### Table of elastic constant C33, shear modulus and lattice thermal conductivity at 300 K for crystals that contain silicon

10 crystals that contain silicon were calculated with PET-MAD-S 1.6 in UPET. The table gives their elastic constant C33, shear modulus and lattice thermal conductivity at 300 K.

```
crystal          C33 (GPa)  shear modulus (GPa)  lattice thermal conductivity at 300 K (W/(m K))
SiSn (R-3m)         109.21                31.84                                               14
InSiP (R3m)         153.20                37.12                                               34
SiGe (R-3m)         155.45                47.36                                               60
MgSiO3 (R-3c)       158.05                62.28                                                9
Si5Ge (P3m1)        172.58                53.30                                               70
SiGe (P-6m2)        175.43                49.24                                               83
Si11Sn (P3m1)       186.91                49.72                                               50
SiO2 (I4_1/amd)     375.94               165.54                                               78
SiC (P3m1)          520.89               164.56                                              411
SiO2 (rutile)       723.07               221.67                                               75
```

As a rule, the entries with higher elastic constants C33 also show higher lattice thermal conductivities at 300 K. MgSiO3 and InSiP go against this: MgSiO3 has the higher elastic constant C33 (158.05 GPa against 153.20 GPa), yet its lattice thermal conductivity at 300 K is lower, 9 W/(m K) against 34 W/(m K).

Si11Sn and Si5Ge also go against the tendency. The elastic constant C33 of Si11Sn is higher, 186.91 GPa compared with 172.58 GPa, while the lattice thermal conductivity at 300 K of Si11Sn is lower, 50 W/(m K) compared with 70 W/(m K) for Si5Ge. The lattice thermal conductivity at 300 K ranges from 9 W/(m K) for MgSiO3 to 411 W/(m K) for SiC.